### Calculated volumes per atom for crystals that contain sulfur

Using VASP with PBEsol, we computed the volumes per atom of 12 crystals that contain sulfur. The table summarizes the results. Mean atomic masses come from the chemical formulas, not from the calculations.

```
crystal       structure  volume per atom (Å³)  mean atomic mass (u)
In2Au2Te3S           C2                 29.54                   130
Sn2Pb4TeSe4S       Amm2                 28.32                   128
Sn5Te2Se2S           Cm                 27.53                   104
Ba4Ti3SnS12        I4mm                 22.54                    60
Ge5Se4S            R-3m                 21.00                    71
AgGaS2            P-4m2                 20.88                    60
CdS2               Pa-3                 20.73                    59
MnZnS2              R3m                 20.18                    46
AlGaIn2S6            R3                 19.56                    52
Sr2PtS2O2        I4/mmm                 17.63                    67
Li4Fe3CoS8         R-3m                 13.95                    32
FeNi3S8             R-3                 13.66                    41
```

Of all entries, In2Au2Te3S has the largest volume per atom, at 29.54 Å³, and FeNi3S8 the smallest, at 13.66 Å³. Broadly, a larger volume per atom goes with a higher mean atomic mass in this set. CdS2 runs against this trend: its volume per atom is larger than that of Sr2PtS2O2 (20.73 Å³ against 17.63 Å³), yet its mean atomic mass, at 59 u, is lower than the 67 u of Sr2PtS2O2.